The density and mean nearest-neighbour distance of 15 crystals of space group R-3m were calculated with PBEsol, using GPAW, and are collected in the table. The mean atomic mass needs no calculation beyond the formula itself.

| crystal | density (g/cm³) | mean atomic mass (u) | mean nearest-neighbour distance (Å) |
|---|---|---|---|
| B6As | 3.6 | 20.0 | 1.781 |
| Li3AgCl4 | 3.2 | 33.8 | 2.572 |
| BaSiF6 | 4.4 | 34.9 | 1.848 |
| CaZr4O8 | 4.5 | 41.0 | 2.145 |
| Zr3Sn3N8 | 6.6 | 53.0 | 2.105 |
| MnCo | 9.3 | 56.9 | 2.424 |
| NaCuBr2 | 4.7 | 61.6 | 2.736 |
| SnC | 6.6 | 65.4 | 1.872 |
| YSc | 4.1 | 66.9 | 3.349 |
| Cs4HfGeCl12 | 3.7 | 67.1 | 2.653 |
| TaVSi2 | 7.8 | 72.0 | 2.459 |
| HfMoC2 | 11.2 | 74.6 | 2.212 |
| TaAl | 10.2 | 104.0 | 2.868 |
| Pd3Pb2S2 | 9.4 | 114.0 | 2.505 |
| AgBiTe2 | 8.5 | 143.0 | 2.995 |

On the whole, the density is higher where the mean atomic mass is higher. Cs4HfGeCl12 and Zr3Sn3N8 go against this: Cs4HfGeCl12 has the higher mean atomic mass (67.1 u against 53.0 u), yet its density is lower (3.7 g/cm³ against 6.6 g/cm³). Why is Cs4HfGeCl12 less dense than Zr3Sn3N8 when its atoms are heavier? They take up more room, 30.0 Å³ per atom compared with 13.3 Å³. The density ranges from 3.2 g/cm³ for Li3AgCl4 to 11.2 g/cm³ for HfMoC2.